For 8 crystals of three elements, the table gives the density, bulk modulus and Young's modulus that SevenNet yields at the SevenNet-l3i5 level. We derive the mean atomic mass from the formula, not from the calculations.

<table>
<tr><th>crystal</th><th>structure</th><th>mean atomic mass (u)</th><th>density (g/cm³)</th><th>bulk modulus (GPa)</th><th>Young's modulus (GPa)</th></tr>
<tr><td>AlIn4Sb5</td><td>R3m</td><td>109.5</td><td>5.156</td><td>38</td><td>35</td></tr>
<tr><td>LaFeS3</td><td>cubic perovskite</td><td>58.2</td><td>5.209</td><td>106</td><td>76</td></tr>
<tr><td>Al3NiCu</td><td>P3m1</td><td>40.6</td><td>4.703</td><td>126</td><td>127</td></tr>
<tr><td>RuPbO4</td><td>Cmmm</td><td>62.0</td><td>7.923</td><td>111</td><td>144</td></tr>
<tr><td>Ti3NbO8</td><td>Immm</td><td>30.4</td><td>4.532</td><td>207</td><td>235</td></tr>
<tr><td>Zr7NbN8</td><td>C2/m</td><td>52.7</td><td>7.223</td><td>251</td><td>301</td></tr>
<tr><td>Zr2HfN3</td><td>Immm</td><td>67.2</td><td>9.251</td><td>251</td><td>317</td></tr>
<tr><td>NbSiO4</td><td>Cmmm</td><td>30.8</td><td>5.106</td><td>264</td><td>323</td></tr>
</table>

- NbSiO4 shows the highest bulk modulus in the table (264 GPa), while AlIn4Sb5 shows the lowest (38 GPa).
- Where the Young's modulus is higher, the bulk modulus is usually higher too.
- RuPbO4 and Al3NiCu run against this tendency: RuPbO4 has the higher Young's modulus of the two (144 GPa against 127 GPa), yet its bulk modulus, 111 GPa, is lower than that of Al3NiCu, 126 GPa.
- The mean bulk modulus reaches 241 GPa among the 3 crystals that contain niobium and 126 GPa among the rest.